### Ionisation energy, band gap and electron affinity of films that contain phosphorus: calculated values

Listed below are 7 films that contain phosphorus with their ionisation energy, band gap and electron affinity, calculated in CP2K at the PBE+D3(BJ) level. All calculations start from structures relaxed earlier with PBEsol.

| crystal | crystal structure | film | ionisation energy (eV) | band gap (eV) | electron affinity (eV) |
|---|---|---|---|---|---|
| BP(110) | zinc blende | 6.4 Å | 5.823 | 0.67 | 5.153 |
| GaP(110) | zinc blende | 5.8 Å | 5.382 | 0.36 | 5.018 |
| Ga2InAs2P(11-20) | P3m1 | 6.1 Å | 5.091 | 0.39 | 4.697 |
| Al2PN(11-20) | R3m | 5.2 Å | 5.308 | 0.80 | 4.509 |
| AlGa2P3(100) | I-4m2 | 7.7 Å | 5.530 | 1.26 | 4.270 |
| AlBPN(010) | Cm | 6.1 Å | 4.949 | 1.26 | 3.693 |
| Cd2P3I(001) | C2/c | 3.7 Å | 4.882 | 1.30 | 3.583 |

The ionisation energy ranges from 4.882 eV for Cd2P3I(001) to 5.823 eV for BP(110). Ordering the crystals by electron affinity shows that the ionisation energy is generally higher where the electron affinity is larger. Ga2InAs2P(11-20) and AlGa2P3(100) depart from this tendency. The electron affinity of Ga2InAs2P(11-20) is larger (4.697 eV against 4.270 eV), but its ionisation energy is lower (5.091 eV against 5.530 eV).